Mean nearest-neighbour distance, elastic constant C12, elastic constant C11 and Young's modulus across a set of crystals with the rock-salt structure that contain antimony

Below, mean nearest-neighbour distance, elastic constant C12, elastic constant C11 and Young's modulus for 6 crystals with the rock-salt structure that contain antimony. All of it was calculated in UPET 0.3.1 at the PET-MAD-S 1.6 level.

```
crystal  mean nearest-neighbour distance (Å)  C12 (GPa)  C11 (GPa)  Young's modulus (GPa)
LaSb                                    3.27         12        116                     74
YSb                                     3.10         17        142                     89
SnSb                                    3.06         20        132                     82
InSb                                    3.04         17        119                     67
GaSb                                    2.87         15        135                     59
AlSb                                    2.86         20        132                     58
```

Crystals with a higher Young's modulus tend to have a larger mean nearest-neighbour distance as well, though not in every case. Compare YSb and LaSb. The Young's modulus of YSb is higher (89 GPa against 74 GPa), but its mean nearest-neighbour distance is smaller (3.10 Å against 3.27 Å). Looking at mean nearest-neighbour distance, the range runs from 2.86 Å for AlSb up to 3.27 Å for LaSb.